We compute the mean nearest-neighbour distance and density of 12 crystals that contain nickel with MACE-MPA-0, using MACE, and collect the results in the table below. The mean atomic mass does not come from the calculations but follows directly from the formula.

```
crystal,mean nearest-neighbour distance (Å),mean atomic mass (u),density (g/cm³)
NiCu2SnS4 (I-4),2.2716,54.09,4.660
Al3NiAg (R3m),2.6366,49.50,5.353
TiAlCoNi (P4mm),2.5075,48.12,6.317
Ni2TeSe (P-6m2),2.5949,80.99,7.795
LiGaNi3Cu3 (Amm2),2.5180,55.42,7.851
Co2NiRhP2 (P-62m),2.2613,56.90,8.112
FeCo2Ni (C2/m),2.4478,58.10,8.519
GaNi2 (P6_3/mmc),2.3955,62.37,8.712
Ni3Pd2 (C2/m),2.5484,77.78,10.061
MnFe4Ni3Pt2 (Pm),2.5391,84.46,10.994
Ta2NiPtSi2 (P2_1/m),2.4253,111.97,13.045
Ni2PdPt (Cmmm),2.6298,104.72,13.085
```

The largest mean nearest-neighbour distance belongs to Al3NiAg (2.6366 Å) and the smallest mean nearest-neighbour distance to Co2NiRhP2 (2.2613 Å). Across the table, the mean nearest-neighbour distance gives no clear indication of the mean atomic mass. Al3NiAg and Ni2PdPt have nearly the same mean nearest-neighbour distance (2.6366 Å and 2.6298 Å) but clearly different mean atomic mass (49.50 u and 104.72 u). Calculations of this kind leave open whether each of these crystals can be synthesised. Some of them exist only as computed structures.